Set out below are the lattice parameter a, elastic constant C44 and elastic constant C12 of 9 crystals with the Heusler structure. Every value was calculated with UPET, using PET-OMat-S.

```
crystal   a (Å)  C44 (GPa)  C12 (GPa)
VFe2Si   5.6268        109     249.23
AlRu2W   6.1232        105     248.36
Ta2VOs   6.3383         83     166.60
Al2NiRu  5.8901        113     143.13
VCo2Pb   6.1352         58     133.27
AgPd2Ge  6.3458          4     126.40
Al2FeRh  5.8707        109     124.83
Zr2HfZn  6.8923         66      94.29
Li2AgAu  6.2933         33      47.98
```

The elastic constant C44 and the lattice parameter a broadly move in opposite directions: where the one is higher, the other is usually smaller. Compare Ta2VOs with VCo2Pb: the elastic constant C44 is higher for Ta2VOs (83 GPa, against 58 GPa), whereas the lattice parameter a is larger (6.3383 Å, against 6.1352 Å). A similar departure is seen for Zr2HfZn relative to Li2AgAu: with an elastic constant C44 of 66 GPa against 33 GPa, Zr2HfZn has the higher value, and yet its lattice parameter a is larger, 6.8923 Å compared with 6.2933 Å for Li2AgAu. For the other crystals the mean lattice parameter a is 6.2720 Å, while for the 3 that contain aluminium it is 5.9613 Å.